Maximum shift of a host atom, defect formation energy and outward shift of the neighbours in point defects in crystals that contain lead

Listed are 13 point defects in crystals that contain lead with their maximum shift of a host atom, defect formation energy and outward shift of the neighbours, as calculated with r2SCAN in VASP.

```
crystal     crystal structure                                                defect  max. shift of a host atom (Å)  defect formation energy (eV)  mean outward shift of neighbours (Å)
CaPb3              Cu3Au type                   Ca-on-Pb antisite, cell of 32 atoms                           0.17                         -0.99                                   0.0
YAuPb            half-Heusler                          Au vacancy, cell of 23 atoms                           0.16                          1.59                                  -0.1
HgPb3Te3Se               Amm2  Te vacancy (next to 2 Hg and 4 Pb), cell of 31 atoms                           0.95                          1.68                                   0.3
PbCl2                fluorite                          Pb vacancy, cell of 23 atoms                           0.15                          2.09                                   0.2
CdPbTeSe                  R3m                   Pb-on-Te antisite, cell of 28 atoms                           0.13                          2.21                                   0.0
Li2MgPb              P6_3/mmc                   Li-on-Pb antisite, cell of 24 atoms                           0.09                          2.29                                   0.0
Pb4Te2SeS                Pmm2            Pb vacancy (site 3 of 4), cell of 31 atoms                           0.14                          2.40                                   0.0
Pb2TeSe                  P4mm  Pb vacancy (next to 4 Se and 2 Te), cell of 31 atoms                           0.13                          2.46                                   0.1
Na2MgPb              P6_3/mmc                          Pb vacancy, cell of 31 atoms                           0.06                          2.63                                   0.0
Rh3Pb2Se2                R-3m                          Se vacancy, cell of 27 atoms                           0.19                          2.63                                  -0.1
Mg2Pb2Se3S                 Cm   S vacancy (next to 2 Mg and 4 Pb), cell of 31 atoms                           0.35                          2.82                                  -0.1
PbSnS2                   Amm2      Pb-on-S antisite (5-fold site), cell of 24 atoms                           0.17                          2.82                                   0.1
MgPb3Se4                 R-3m                          Mg vacancy, cell of 31 atoms                           0.15                          3.64                                   0.1
```

Among these crystals the defect formation energy is highest for the Mg vacancy in MgPb3Se4 (3.64 eV) and lowest for the Ca-on-Pb antisite in CaPb3 (-0.99 eV). Here defect formation energy gives no clear indication of outward shift of the neighbours. The defect formation energy averages 2.84 eV among the 4 crystals that contain magnesium and 1.88 eV among the rest.

Each defect is neutral, and its energy assumes that atoms are exchanged with the pure elements.